Values of mean nearest-neighbour distance and surface energy for 12 films with (0001) faces are given below. They were computed with UPET using PET-OMAD-S.

| crystal | crystal structure | film | mean nearest-neighbour distance (Å) | surface energy (J/m²) |
|---|---|---|---|---|
| TiC(0001) | P6_3/mmc | 8.6 Å | 2.056 | 1.93 |
| CaMg2Sb2(0001) | P-3m1 | 22.4 Å | 2.890 | 0.57 |
| Ge3N4(0001) | P6_3/m | 7.7 Å | 1.794 | 2.10 |
| Ti3Ga(0001) | P6_3/mmc | 20.7 Å | 2.749 | 1.89 |
| MgNiO3(0001) | R-3 | 18.0 Å | 1.887 | 0.88 |
| Al2O3(0001) | R-3c | 8.7 Å | 1.797 | 1.78 |
| GeO2(0001) | P3_121 | 7.7 Å | 1.758 | 0.86 |
| Li3Al2(0001) | R-3m | 14.0 Å | 2.673 | 1.85 |
| ZnPd3(0001) | P6_3/mmc | 4.5 Å | 2.633 | 1.48 |
| Pd(0001) | hcp | 6.8 Å | 2.719 | 1.46 |
| VSi2(0001) | P6_222 | 6.3 Å | 2.464 | 2.25 |
| Ag(0001) | R-3m | 4.7 Å | 2.857 | 0.97 |

Surface energy ranges from 0.57 J/m² for CaMg2Sb2(0001) to 2.25 J/m² for VSi2(0001). Mean nearest-neighbour distance and surface energy show no clear relation in this table.